The following table contains the calculated density, effective hole mass, effective electron mass and formation energy for 10 crystals of space group P1. All values were obtained with r2SCAN in the unnamed code.

```
crystal         density (g/cm³)  hole mass (mₑ)  electron mass (mₑ)  formation energy (eV/atom)
ScAlGa6O12                 5.32           4.639                 0.3                      -2.403
Al4Ga4Si3GeO20             3.95           2.550                 0.4                      -2.694
Ta5NbO15                   7.65           2.223                 2.8                      -2.998
Si3SnSe7S                  3.96           1.203                 1.3                      -0.501
Zn2HgS3                    6.03           0.588                 0.2                      -0.579
Zn2HgSe3                   6.98           0.489                 0.2                      -0.502
Zn2HgTe3                   7.11           0.348                 0.1                      -0.302
Mg2Cd2HgTe2Se3             5.25           0.320                 0.1                      -0.817
GaAg2BTeSe3                5.92           0.269                 0.1                      -0.267
Ga2CuAgTe2SeS              5.60           0.238                 0.1                      -0.441
```

The formation energy was highest for GaAg2BTeSe3 (-0.267 eV/atom) and lowest for Ta5NbO15 (-2.998 eV/atom). A tendency was seen for the effective hole mass to be smaller in crystals with a higher formation energy. An exception was Si3SnSe7S, whose formation energy of -0.501 eV/atom exceeded the -0.817 eV/atom of Mg2Cd2HgTe2Se3, while its effective hole mass of 1.203 mₑ was larger than the 0.320 mₑ of Mg2Cd2HgTe2Se3. For the 3 crystals that contain oxygen, the formation energy averaged -2.698 eV/atom. The other crystals averaged -0.487 eV/atom.